### Lattice parameter a and band gap across crystals of space group P6_222

The table lists lattice parameter a and band gap for 7 crystals of space group P6_222. All values were calculated with PBE in the unnamed plane-wave code.

```json
[
  {"crystal": "CO2", "a (Å)": 4.29, "band gap (eV)": 6.13},
  {"crystal": "TaSi2", "a (Å)": 4.81, "band gap (eV)": 0.00},
  {"crystal": "TaGe2", "a (Å)": 5.00, "band gap (eV)": 0.00},
  {"crystal": "SiO2", "a (Å)": 5.11, "band gap (eV)": 5.54},
  {"crystal": "MoSn2", "a (Å)": 5.25, "band gap (eV)": 0.19},
  {"crystal": "GeO2", "a (Å)": 5.43, "band gap (eV)": 2.99},
  {"crystal": "SnO2", "a (Å)": 6.03, "band gap (eV)": 1.85}
]
```

Knowing the lattice parameter a of a crystal here does not help to guess its band gap. 4 crystals here contain oxygen. Their mean band gap is 4.13 eV. For the others, it is 0.06 eV.